Calculated distance to the site's neighbours and change in volume per atom of point defects in crystals that contain selenium

This table contains calculated values of distance to the site's neighbours and change in volume per atom for 7 point defects in crystals that contain selenium. All calculations were done in the unnamed plane-wave code using r2SCAN.

| crystal | crystal structure | defect | mean distance to neighbours (Å) | change in volume (%) |
|---|---|---|---|---|
| CdSe | zinc blende | Sb-doped, cell of 32 atoms | 2.808 | 2.379 |
| Zn5Cd2Se2S5 | R3m | 25% Sb | 2.680 | 1.308 |
| Cd4SeS3 | Pmm2 | Al-doped, cell of 32 atoms | 2.298 | -0.554 |
| Zn2SeS | P3m1 | Al-doped, cell of 32 atoms | 2.349 | 1.119 |
| Cu2ZnSnSe4 | I-4 | 10% Cd | 2.640 | 2.393 |
| PdSe2 | Pa-3 | 3.12% Sb | 2.637 | 0.545 |
| HgSe | zinc blende | As-doped, cell of 32 atoms | 2.552 | -0.472 |

Sb-doped CdSe has the largest distance to the site's neighbours (2.808 Å) and Al-doped Cd4SeS3 the smallest (2.298 Å). The change in volume per atom and the distance to the site's neighbours tend to increase together: crystals with a larger change in volume per atom mostly have a larger distance to the site's neighbours. The trend is broken by Al-doped Zn2SeS and PdSe2 with 3.12% Sb. With 1.119 %, Al-doped Zn2SeS has a larger change in volume per atom than PdSe2 with 3.12% Sb with 0.545 %, but the distance to the site's neighbours of Al-doped Zn2SeS (2.349 Å) is smaller than that of PdSe2 with 3.12% Sb (2.637 Å).